Crystals of space group Amm2: computed volume per atom, density and band gap

The table summarizes the volume per atom, density and band gap computed for 18 crystals of space group Amm2, using the AM05 method as implemented in SIESTA 5.4.2. The mean atomic mass column is determined by the formula of each crystal, not by the calculations.

| crystal | mean atomic mass (u) | volume per atom (Å³) | density (g/cm³) | band gap (eV) |
|---|---|---|---|---|
| ZrHf3O8 | 62.9 | 11.0 | 9.5 | 4.29 |
| Na2BrCl | 40.3 | 27.1 | 2.5 | 3.69 |
| Li2TaNbO6 | 38.4 | 14.2 | 4.5 | 3.32 |
| Sr2NbBiO6 | 57.3 | 23.2 | 4.1 | 3.28 |
| ZrTi3O8 | 30.2 | 11.2 | 4.5 | 2.91 |
| BaCaTi2O6 | 36.9 | 12.2 | 5.0 | 2.08 |
| RbNbO3 | 45.3 | 13.5 | 5.6 | 2.05 |
| Li2NbSbO6 | 32.5 | 14.7 | 3.7 | 1.17 |
| Zn3CdTe4 | 102.4 | 29.6 | 5.7 | 1.13 |
| ZnCd3Se4 | 89.8 | 26.7 | 5.6 | 0.76 |
| TaPb2SbO6 | 81.3 | 16.1 | 8.4 | 0.55 |
| Si22SnC | 31.2 | 19.7 | 2.6 | 0.25 |
| Al2Ni2CuAg | 57.1 | 14.9 | 6.4 | 0.00 |
| Li2NbBiO6 | 41.2 | 15.4 | 4.4 | 0.00 |
| CdSnSbCl | 97.1 | 25.6 | 6.3 | 0.00 |
| ZrTiVSi3 | 45.7 | 15.1 | 5.0 | 0.00 |
| TiAlBi2O6 | 58.9 | 11.7 | 8.4 | 0.00 |
| TaNbN2 | 75.5 | 10.5 | 12.0 | 0.00 |

The densities range from 2.5 g/cm³ for Na2BrCl to 12.0 g/cm³ for TaNbN2. Crystals with a higher density tend to show a higher mean atomic mass as well. An exception is provided by ZrHf3O8 and Zn3CdTe4: ZrHf3O8 has the higher density (9.5 g/cm³ against 5.7 g/cm³), yet its mean atomic mass is lower (62.9 u against 102.4 u). The lower density of Zn3CdTe4 compared with ZrHf3O8, despite its heavier atoms, is accounted for by its volume per atom, which is 29.6 Å³ against 11.0 Å³. Another deviation is observed for ZrTi3O8 relative to Na2BrCl. The density of ZrTi3O8 is higher, at 4.5 g/cm³ compared with 2.5 g/cm³, whereas its mean atomic mass is lower, at 30.2 u compared with 40.3 u. Although the atoms of Na2BrCl are heavier than those of ZrTi3O8, a lower density is obtained for Na2BrCl, because they take up more room (27.1 Å³ against 11.2 Å³ per atom). The 3 crystals that contain tantalum show a mean density of 8.3 g/cm³, compared with 5.3 g/cm³ for the remaining ones. Although the densities of Al2Ni2CuAg and CdSnSbCl are almost equal, at 6.4 g/cm³ and 6.3 g/cm³, their mean atomic masses differ markedly, at 57.1 u and 97.1 u.